We computed the elastic constant C11, Poisson's ratio and mean nearest-neighbour distance of 8 crystals of space group I4mm with SevenNet-l3i5 in SevenNet. The values are listed below.

| crystal | C11 (GPa) | Poisson's ratio | mean nearest-neighbour distance (Å) |
|---|---|---|---|
| TaNb3In2Ge4Sb2 | 250.74 | 0.3568 | 2.757 |
| Al4CoNiAg2 | 200.13 | 0.4281 | 2.567 |
| Al3NiRu | 179.69 | 0.3685 | 2.509 |
| Fe4Ni3 | 300.17 | 0.2972 | 2.483 |
| VCoNiSi6 | 188.68 | 0.3971 | 2.350 |
| CoNiIrSi6 | 209.24 | 0.4059 | 2.344 |
| YScInN3 | 289.69 | 0.2545 | 2.283 |
| HfTi2CN2 | 474.02 | 0.2567 | 2.130 |

- Of all entries, Al4CoNiAg2 shows the highest Poisson's ratio, at 0.4281, while YScInN3 shows the lowest Poisson's ratio, at 0.2545.
- In most cases, a higher Poisson's ratio goes together with a lower elastic constant C11.
- The trend does not hold for Al4CoNiAg2 and Al3NiRu. Although Al4CoNiAg2 has the higher Poisson's ratio of the two (0.4281 against 0.3685), its elastic constant C11 is higher than that of Al3NiRu (200.13 GPa against 179.69 GPa).
- For the 3 crystals that contain cobalt, the mean Poisson's ratio comes to 0.4104. The other crystals give a mean of 0.3067.